Crystals of space group R3m: minimum direct gap, formation energy and volume per atom

Below are r2SCAN values of minimum direct gap, formation energy and volume per atom for 15 crystals of space group R3m, obtained with VASP. The column of mean atomic mass follows directly from each formula.

| crystal | minimum direct gap (eV) | formation energy (eV/atom) | volume per atom (Å³) | mean atomic mass (u) |
|---|---|---|---|---|
| ZnGaIn3CdO8 | 1.779 | −1.7724 | 12.79 | 51.4 |
| CsScPBr | 2.122 | −1.4709 | 29.91 | 72.2 |
| CsAlBr2Cl2 | 2.377 | −1.4121 | 30.79 | 65.1 |
| Mg2TeSe | 2.366 | −1.2360 | 29.79 | 63.8 |
| CsGeI3 | 1.075 | −1.0823 | 44.12 | 117.2 |
| SrPH | 2.033 | −0.9024 | 20.95 | 39.9 |
| Mg2AsI | 1.233 | −0.8013 | 31.96 | 62.6 |
| Ga7As3P4 | 1.358 | −0.4847 | 21.28 | 59.8 |
| In7As6P | 0.174 | −0.3845 | 28.10 | 91.7 |
| AlIn4N5 | 0.312 | −0.3446 | 14.57 | 55.6 |
| Al2B3P5 | 1.564 | −0.3254 | 14.98 | 24.1 |
| B5SbAs2P2 | 1.943 | −0.0812 | 13.72 | 38.8 |
| Si7Ge | 1.651 | 0.0053 | 20.40 | 33.7 |
| B7Sb3P4 | 1.179 | 0.0294 | 14.38 | 40.3 |
| AuSbS2 | 0.334 | 0.0310 | 24.89 | 95.7 |

A higher mean atomic mass tends to go with a larger volume per atom. AuSbS2 and Mg2AsI run against this trend. The mean atomic mass of AuSbS2 is higher (95.7 u against 62.6 u), but its volume per atom is smaller (24.89 Å³ against 31.96 Å³). Averaged over the 3 crystals that contain caesium, the volume per atom is 34.94 Å³. The remaining crystals average 20.65 Å³.